Computed elastic constant C44 and elastic constant C33 for crystals of four elements

I calculated the elastic constant C44 and elastic constant C33 of 12 crystals of four elements with PET-OMAD-S in UPET and list the results in the table below. I list the mean atomic mass for reference. It follows from the chemical formula rather than from the calculations.

```
crystal	structure	C44 (GPa)	C33 (GPa)	mean atomic mass (u)
Zn2Hg3Te3Se2	R3m	14	84.32	127.33
Ta6AlGeC4	P-6m2	159	319.51	102.78
InCuAgPd	P3m1	43	196.00	98.16
TiTaAl2Ru4	R-3m	117	364.76	85.88
AlIn3As2P2	R3m	25	114.42	72.90
TiTa2NbC4	R3m	193	435.84	68.84
Li2CdGe2Sn	R3m	20	72.58	65.04
TiNb2Mo3N6	P3m1	231	688.74	50.46
AlB3As2P2	R3m	68	287.33	33.90
Si5GeSnC5	R3	101	347.71	32.65
Li2MoSnO6	R3	94	243.58	32.45
ScVNO	R3m	147	351.25	31.48
```

Crystals with a higher elastic constant C33 tend to have a higher elastic constant C44 as well. Compare TiTaAl2Ru4 and Ta6AlGeC4. The elastic constant C33 of TiTaAl2Ru4 is higher (364.76 GPa against 319.51 GPa), but its elastic constant C44 is lower (117 GPa against 159 GPa), contrary to the tendency. Averaged over the 3 crystals that contain titanium, the elastic constant C44 is 180 GPa. The remaining crystals average 75 GPa. I find the highest elastic constant C44 for TiNb2Mo3N6 and the lowest for Zn2Hg3Te3Se2, at 231 GPa and 14 GPa respectively.